### Computed values of change in volume per atom and distance to the site's neighbours for point defects in crystals that contain oxygen

In the table that follows, 16 point defects in crystals that contain oxygen are listed together with their change in volume per atom and distance to the site's neighbours, as calculated with MACE-MPA-0 in MACE 0.3.16.

| crystal | crystal structure | defect | change in volume (%) | mean distance to neighbours (Å) |
|---|---|---|---|---|
| SiO2 | P3_221 | 11.1% Ga | 5.369 | 1.827 |
| Zr3HfO8 | I-42m | 16.7% Y | 4.397 | 2.293 |
| Ba2YCu3O8 | P4/mmm | 6.25% S | 4.316 | 2.180 |
| CrAl3O6 | R3 | Sn-doped, cell of 40 atoms | 3.198 | 2.078 |
| TaVO5 | P4/nmm | Sn-doped, cell of 28 atoms | 2.047 | 1.944 |
| ZrO2 | P4_2/nmc | 25% N | 1.558 | 2.161 |
| RhAgO2 | R-3m | 25% Mn | 0.214 | 1.990 |
| Al3GaO6 | R-3 | Ge-doped, cell of 40 atoms | 0.152 | 1.965 |
| Sc3InO | Pm-3m | N-doped, cell of 35 atoms | 0.119 | 2.207 |
| Ca3InO | Pm-3m | 4.17% Na | -0.157 | 2.607 |
| Ba2CuHgO4 | P4/mmm | Li-doped, cell of 32 atoms | -0.344 | 2.051 |
| BaSnO3 | cubic perovskite | 12.5% K | -0.353 | 3.016 |
| Ba3ZrSn2O9 | P4/mmm | K-doped, cell of 30 atoms | -0.379 | 3.023 |
| MnCO3 | R-3c | Fe-doped, cell of 40 atoms | -0.849 | 2.198 |
| SnO2 | Pbcn | Ga-doped, cell of 24 atoms | -2.309 | 2.032 |
| AlGaO3 | Cm | Si-doped, cell of 30 atoms | -2.388 | 1.840 |

The distance to the site's neighbours and the change in volume per atom do not appear to be related in any clear way for the crystals listed here. The values of the distance to the site's neighbours extend from 1.827 Å, obtained for SiO2 with 11.1% Ga, up to 3.023 Å, obtained for K-doped Ba3ZrSn2O9. For SiO2 with 11.1% Ga and Si-doped AlGaO3 the distance to the site's neighbours is practically the same, 1.827 Å against 1.840 Å. The change in volume per atom, however, is 5.369 % in the one case and -2.388 % in the other.